Below are the substitution energy and density of states near the Fermi level of 17 point defects in crystals that contain copper. All values come from r2SCAN+rVV10 calculations run in the unnamed code.

\begin{tabular}{lrrrr}
\hline
crystal & crystal structure & defect & substitution energy (eV) & DOS within 0.4 eV of the Fermi level (states/eV per atom) \\
\hline
Al3Cu2 & P-3m1 & Ni-doped, cell of 30 atoms & -1.369 & 0.2 \\
CoCuSn4 & P4/mmm & Ni-doped, cell of 24 atoms & -0.754 & 0.4 \\
MgCu2O3 & Pmmn & F-doped, cell of 48 atoms & -0.705 & 0.4 \\
CuAu & P4/mmm & Zn-doped, cell of 32 atoms & -0.383 & 0.3 \\
LiNiCu2 & P4/mmm & Mg-doped, cell of 32 atoms & -0.275 & 0.4 \\
CuSn & NiAs type & Au-doped, cell of 32 atoms & -0.232 & 0.3 \\
V3Cu2 & I4/mmm & Zn-doped, cell of 25 atoms & -0.130 & 0.7 \\
CuPt7 & Fm-3m & Pd-doped, cell of 32 atoms & 0.011 & 1.1 \\
Al7Cu & P2/m & Ga-doped, cell of 32 atoms & 0.160 & 0.4 \\
Cu3AsS4 & I-42m & Bi-doped, cell of 32 atoms & 0.324 & 0.3 \\
Cu3Au & Cu3Au type & Ag-doped, cell of 32 atoms & 0.334 & 0.3 \\
Al8CoCuRu2 & P4/mmm & Pd-doped, cell of 48 atoms & 0.514 & 0.3 \\
Ti2Al2Cu2PtIr & P-4m2 & Si-doped, cell of 32 atoms & 0.531 & 0.5 \\
TiAlCu2 & Heusler & Ag-doped, cell of 32 atoms & 0.790 & 0.4 \\
AlCuPt2 & P4/mmm & Ag-doped, cell of 32 atoms & 0.898 & 0.2 \\
SrCu2O3 & Cmmm & N-doped, cell of 36 atoms & 3.622 & 0.3 \\
SrCuO2 & P4/mmm & N-doped, cell of 32 atoms & 4.697 & 0.3 \\
\hline
\end{tabular}

The highest substitution energy in the table belongs to N-doped SrCuO2 (4.697 eV), and the lowest to Ni-doped Al3Cu2 (-1.369 eV). We see no clear link between the substitution energy and the density of states near the Fermi level for these crystals. The mean substitution energy is 2.538 eV for the group of 3 crystals that contain oxygen, against 0.030 eV outside that group. The defects are neutral, and their energies are for atoms exchanged with the pure elements.